Using VASP at the PBEsol level, we calculated the volume per atom, formation energy and density of states near the Fermi level of 13 crystals that contain cadmium. The values are listed below.

```
crystal             volume per atom (Å³)  formation energy (eV/atom)  DOS within 0.2 eV of the Fermi level (states/eV per atom)
HfCdSeO2 (P4/mmm)                  17.63                     −1.8647                                                      0.227
In2CdGeO6 (P-6m2)                  13.09                     −1.3808                                                      0.089
BaCd2SbP (P3m1)                    28.27                     −0.5278                                                      0.038
SrCd2Sb2 (P-3m1)                   29.73                     −0.5003                                                      0.024
SrCdPb2S6 (I-42m)                  26.37                     −0.4258                                                      0.205
Cd2Sn2TeS3 (P3m1)                  28.96                     −0.3565                                                      0.067
SrCd (CsCl type)                   31.60                     −0.3201                                                      0.683
CdAg3 (P6_3/mmc)                   17.32                     −0.0595                                                      0.226
NaCd3 (Cu3Au type)                 22.03                     −0.0319                                                      0.355
YCd3Si2 (P6/mmm)                   20.87                      0.0532                                                      0.446
InCd (Fd-3m)                       23.85                      0.0733                                                      0.398
CrCdSi (C2)                        16.44                      0.1984                                                      0.686
CdGeSbP (R3m)                      26.82                      0.2118                                                      0.537
```

- The density of states near the Fermi level ranges from 0.024 states/eV per atom for SrCd2Sb2 to 0.686 states/eV per atom for CrCdSi.
- There is a general tendency for the formation energy to rise with the density of states near the Fermi level: a higher density of states near the Fermi level mostly goes with a higher formation energy.
- The trend does not hold everywhere. Compare HfCdSeO2 and Cd2Sn2TeS3, with a density of states near the Fermi level of 0.227 states/eV per atom and 0.067 states/eV per atom respectively. Although HfCdSeO2 has the higher density of states near the Fermi level, its formation energy of −1.8647 eV/atom is lower than the −0.3565 eV/atom found for Cd2Sn2TeS3.
- Comparing SrCd with InCd gives another counter-example: the density of states near the Fermi level of SrCd is 0.683 states/eV per atom and that of InCd is 0.398 states/eV per atom, so SrCd has the higher density of states near the Fermi level, but its formation energy is lower, at −0.3201 eV/atom against 0.0733 eV/atom.
- HfCdSeO2 and CdAg3 have nearly the same density of states near the Fermi level (0.227 states/eV per atom and 0.226 states/eV per atom), but clearly different values of formation energy: −1.8647 eV/atom and −0.0595 eV/atom.